**Table of band gap, bulk modulus and entropy at 298 K: crystals of three elements**

The table below lists the band gap, bulk modulus and entropy at 298 K of 7 crystals of three elements, all calculated with PBEsol in Quantum ESPRESSO.

```
crystal,band gap (eV),bulk modulus (GPa),entropy at 298 K (J/(K·mol of atoms))
K4HF3 (Pm-3m),4.1,28.9,31.27
CaMgGe (half-Heusler),0.7,44.2,31.92
Al4SbP3 (P-43m),0.5,76.0,24.36
ScVO4 (Cmcm),3.0,87.4,17.99
Sc2SeS (P4/mmm),0.0,100.2,30.82
SrCa3O4 (Pm-3m),3.3,108.8,22.81
Hf2TiB6 (R-3m),0.0,262.4,12.36
```

Of all entries, Hf2TiB6 shows the highest bulk modulus (262.4 GPa). At the other end stands K4HF3, with 28.9 GPa. A higher entropy at 298 K usually goes with a lower bulk modulus in this table. CaMgGe and K4HF3 run counter to this tendency. CaMgGe has the higher entropy at 298 K of the two, 31.92 J/(K·mol of atoms) against 31.27 J/(K·mol of atoms), but a higher bulk modulus, 44.2 GPa against 28.9 GPa.